Table of Poisson's ratio and transverse speed of sound for crystals of space group C2/m that contain oxygen

The following table gives calculated values for 9 crystals of space group C2/m that contain oxygen: the Poisson's ratio and transverse speed of sound, obtained with SevenNet-l3i5 in SevenNet. Of the listed quantities, the mean atomic mass is the one that does not depend on the calculations, since the formula determines it.

```
crystal    mean atomic mass (u)  Poisson's ratio  transverse speed of sound (km/s)
LiAu7O4                  120.81           0.4603                               0.7
Sr2HfRuO6                 55.08           0.3526                               2.8
La2ScGaO6                 48.85           0.3146                               3.2
Ca2AgO3                   39.34           0.2679                               3.1
LaYSi2O7                  36.00           0.3555                               3.0
Sc2CoMoO6                 34.08           0.2964                               2.8
TiV3O8                    27.39           0.3280                               4.4
Li2AlGaO4                 21.82           0.2608                               4.3
MgSiO3                    20.08           0.2265                               5.0
```

The transverse speed of sound ranges from 0.7 km/s for LiAu7O4 to 5.0 km/s for MgSiO3. There is a general trend in the table. When the mean atomic mass is higher, the transverse speed of sound is in most cases lower. Not every pair follows the tendency. La2ScGaO6 has the higher mean atomic mass (48.85 u, compared with 34.08 u for Sc2CoMoO6), yet its transverse speed of sound is higher (3.2 km/s, compared with 2.8 km/s).